## Surface energy and mean nearest-neighbour distance of films with (0001) faces

This table gives calculated surface energy and mean nearest-neighbour distance for 8 films with (0001) faces. The method is rigid-ion Morse, and the calculations were done in LAMMPS.

| crystal | crystal structure | film | surface energy (J/m²) | mean nearest-neighbour distance (Å) |
|---|---|---|---|---|
| Sc2O3(0001) | R-3c | 7.2 Å | 3.14 | 2.01 |
| MgGeO3(0001) | R-3 | 13.8 Å | 1.22 | 1.88 |
| MgTiO3(0001) | R-3 | 14.0 Å | 2.23 | 1.87 |
| CaSnO3(0001) | R-3 | 10.2 Å | 1.00 | 2.08 |
| Gd2O3(0001) | P-3m1 | 17.9 Å | 0.55 | 2.31 |
| Al2O3(0001) | R-3c | 4.4 Å | 2.81 | 1.69 |
| MgSnO3(0001) | R-3 | 9.5 Å | 0.99 | 2.00 |
| MgO(0001) | P6_3/mmc | 10.6 Å | 0.88 | 2.02 |

Sc2O3(0001) has the highest surface energy in the table, 3.14 J/m². The lowest surface energy belongs to Gd2O3(0001), at 0.55 J/m². As a rule here, the mean nearest-neighbour distance is smaller in crystals whose surface energy is higher. Sc2O3(0001) and MgGeO3(0001) go against this. Although Sc2O3(0001) has the higher surface energy of the two (3.14 J/m² and 1.22 J/m²), its mean nearest-neighbour distance of 2.01 Å is larger than the 1.88 Å of MgGeO3(0001).